For 6 crystals of space group Amm2 that contain carbon, the volume per atom, lattice parameter b and degree of spin polarisation near the Fermi level were calculated with PBEsol using VASP, and the results are collected in the table below.

\begin{tabular}{lrrr}
\hline
crystal & volume per atom (Å³) & b (Å) & degree of spin polarisation (\%) \\
\hline
FeCuBC & 8.058 & 3.2522 & 18.89 \\
NbMnC2 & 9.143 & 3.7020 & 32.40 \\
TaMnC2 & 9.210 & 3.7255 & 36.93 \\
CrW2CO2 & 10.143 & 2.8663 & 22.96 \\
CrW2As2C & 13.398 & 3.1015 & 15.64 \\
TiAu2CO & 14.988 & 2.5728 & 0.26 \\
\hline
\end{tabular}

Crystals with a larger lattice parameter b tend to have a higher degree of spin polarisation near the Fermi level as well, although the trend is not perfect. FeCuBC and CrW2CO2 go against this tendency. The lattice parameter b is larger for FeCuBC (3.2522 Å) than for CrW2CO2 (2.8663 Å), whereas the degree of spin polarisation near the Fermi level of FeCuBC, 18.89 %, is lower than that of CrW2CO2, 22.96 %.